**Mean nearest-neighbour distance, minimum direct gap and formation energy of crystals of space group Pm**

The calculations cover 10 crystals of space group Pm. They were run with rev-vdW-DF2 in CP2K 2026.2. The table collects the resulting mean nearest-neighbour distance, minimum direct gap and formation energy. The mean atomic mass is not a calculated result. It follows directly from the formula.

\begin{tabular}{lrrrr}
\hline
crystal & mean atomic mass (u) & mean nearest-neighbour distance (Å) & minimum direct gap (eV) & formation energy (eV/atom) \\
\hline
WSeS & 98 & 2.4622 & 1.17 & -0.7695 \\
Pb4Te2SeS & 149 & 3.0367 & 0.60 & -0.4989 \\
Ge3SnTe2Se2 & 94 & 2.7330 & 0.58 & -0.2590 \\
SnSeS & 77 & 2.6853 & 0.69 & -0.3657 \\
GaAl3N4 & 26 & 1.9058 & 3.42 & -1.3618 \\
Sn2Se3S & 84 & 2.7102 & 0.64 & -0.3196 \\
SnPb3Te2Se2 & 144 & 3.0666 & 0.32 & -0.4945 \\
LiAuH2S2 & 45 & 1.7248 & 0.69 & -0.3687 \\
Zr4Se7S & 79 & 2.6727 & 0.25 & -1.4347 \\
MoSeS & 69 & 2.4673 & 1.08 & -0.8350 \\
\hline
\end{tabular}

The minimum direct gap is largest for GaAl3N4 (3.42 eV). It is smallest for Zr4Se7S (0.25 eV). A larger minimum direct gap usually means a smaller mean nearest-neighbour distance in this table. The link is a tendency, not an exact one. One exception is Pb4Te2SeS against Zr4Se7S. Pb4Te2SeS has the larger minimum direct gap (0.60 eV against 0.25 eV). Yet its mean nearest-neighbour distance is larger: 3.0367 Å against 2.6727 Å. WSeS and LiAuH2S2 give another counterexample. Here WSeS has a larger minimum direct gap than LiAuH2S2, at 1.17 eV versus 0.69 eV. But the mean nearest-neighbour distance of WSeS is larger, at 2.4622 Å versus 1.7248 Å.